# Table of electron–phonon coupling constant and density for elemental crystals

The table lists the electron–phonon coupling constant and density of 10 elemental crystals, calculated with PBEsol in ABINIT 10.8.3.

| crystal | electron–phonon coupling λ | density (g/cm³) |
|---|---|---|
| Re (fcc) | 0.796 | 21.17 |
| Lu (fcc) | 0.521 | 10.73 |
| Hf (P6/mmm) | 0.472 | 13.81 |
| Y (fcc) | 0.521 | 4.79 |
| Pt (fcc) | 0.534 | 21.56 |
| Mg (hcp) | 0.246 | 1.79 |
| Ti (P6/mmm) | 0.489 | 4.81 |
| Ag (P6_3/mmc) | 0.130 | 10.72 |
| Rb (fcc) | 0.141 | 1.64 |
| Sr (bcc) | 0.189 | 2.84 |

The electron–phonon coupling constant and the density tend to rise together. Compare Mg with Ag: the electron–phonon coupling constant is 0.246 and 0.130, so Mg has the larger electron–phonon coupling constant. The density of Mg (1.79 g/cm³) is nevertheless lower than that of Ag (10.72 g/cm³).

Another counterexample: the electron–phonon coupling constant is larger for Y (0.521) than for Hf (0.472), whereas the density is lower for Y (4.79 g/cm³) than for Hf (13.81 g/cm³). The electron–phonon coupling constant ranges from 0.130 for Ag to 0.796 for Re.